Below are ionisation energy, minimum direct gap and electron affinity for 14 films that contain aluminium, as obtained from calculations with HSE06@PBE in GPAW. Prior to these calculations, all structures had been relaxed with PBEsol.

```
crystal            crystal structure                     film  ionisation energy (eV)  minimum direct gap (eV)  electron affinity (eV)
Al5As4P(100)                     I-4                    8.9 Å                    4.94                    0.776                     4.5
AlInAsP(11-20)                   R3m                   16.3 Å                    5.35                    1.804                     3.8
AlGa4InAs6(010)                   Cm                   12.2 Å                    5.36                    1.751                     3.9
AlIn2As3(100)                  I-4m2                    4.2 Å                    5.53                    2.231                     3.4
AlGa4InAs2P4(010)                 Cm                   11.9 Å                    5.58                    2.065                     4.1
Al2InAs3(11-20)                 P3m1                    6.2 Å                    5.60                    1.158                     4.7
LaAlH6(11-20)                   R-3m                   12.9 Å                    5.90                    3.837                     2.6
Al3AsP2(010)                    Imm2                   11.7 Å                    5.95                    2.326                     4.2
AlBN2(11-20)                    P3m1                    5.7 Å                    5.95                    3.552                     2.4
GaAlP2(110)                    I-42d                    9.6 Å                    5.98                    2.203                     4.3
AlGa2In2P5(010)                   Cm                    4.0 Å                    6.03                    2.787                     3.4
Al5Ga2N7(110)                      –  11 Å, Ga at the surface                    6.88                    3.885                     3.1
AlInO3(11-20)                    R3m                    4.9 Å                    7.36                    2.880                     4.6
YAlO3(11-20)                    R-3c                   10.5 Å                    7.83                    5.803                     2.0
```

Where the ionisation energy is higher, the minimum direct gap is usually larger too. Compared with LaAlH6(11-20), GaAlP2(110) has a higher ionisation energy (5.98 eV against 5.90 eV) but a smaller minimum direct gap (2.203 eV against 3.837 eV), contrary to the tendency. The largest minimum direct gap in the table belongs to YAlO3(11-20) (5.803 eV), the smallest to Al5As4P(100) (0.776 eV).